This table reports calculated band gap and formation energy for 11 crystals of space group P-6m2. The calculations used PBE+D3(BJ) in ABINIT. Unlike the other quantities, the mean atomic mass is obtained from the formula rather than from the calculations.

| crystal | band gap (eV) | mean atomic mass (u) | formation energy (eV/atom) |
|---|---|---|---|
| Ga2PN | 0.0 | 46.11 | 0.435 |
| Al2B2Sb3P | 0.0 | 58.98 | 0.634 |
| InS | 0.7 | 73.44 | -0.589 |
| GaInS2 | 1.0 | 62.17 | -0.635 |
| AlB5P6 | 0.5 | 22.24 | 0.355 |
| GaBPN | 0.7 | 31.38 | -0.073 |
| B4AsN3 | 0.3 | 20.02 | 0.209 |
| AlB5As6 | 0.4 | 44.21 | 0.658 |
| GaS | 1.5 | 50.89 | -0.731 |
| AlB5Sb6 | 0.0 | 67.63 | 0.985 |
| Ga4PN3 | 0.2 | 43.99 | 0.335 |

For AlB5P6 0.5 eV, AlB5As6 0.4 eV, AlB5Sb6 0.0 eV, which differ only in one element taken down a group, the band gap falls steadily. A higher formation energy generally goes with a smaller band gap in this set. Comparing AlB5P6 with B4AsN3 gives a counterexample. The formation energy of AlB5P6 (0.355 eV/atom) exceeds that of B4AsN3 (0.209 eV/atom), while the band gap of AlB5P6 (0.5 eV) is larger than that of B4AsN3 (0.3 eV). A mean band gap of 1.1 eV is found for the 3 crystals that contain sulfur, against 0.3 eV for the rest.

PBE+D3(BJ) usually underestimates band gaps relative to measurement.